Using VASP 6.6.1 with PBE+U, the maximum atomic spin moment and volume per atom were calculated for 9 crystals of space group Cmmm. The table shows the results. Mean atomic masses come straight from the formula, not from the calculations.

```
crystal      max. spin moment of an atom (μB)  mean atomic mass (u)  volume per atom (Å³)
Eu4LuMo2B7                                6.7                    75                  18.0
MgTl2FeF6                                 3.8                    60                  14.8
Ba4NbMnO8                                 3.9                    59                  16.3
La4VCuO8                                  1.8                    57                  14.1
NaLa4VO8                                  1.8                    54                  14.4
Sr4HfCr3O12                               2.0                    44                  12.3
CsCo2F7                                   3.2                    38                  17.3
MgFeF4                                    3.8                    26                  12.0
Li5FeF8                                   4.4                    17                  10.4
```

The 4 crystals that contain oxygen have a mean maximum atomic spin moment of 2.4 μB. For the others, the mean is 4.4 μB. No clear connection between volume per atom and maximum atomic spin moment appears among the crystals listed.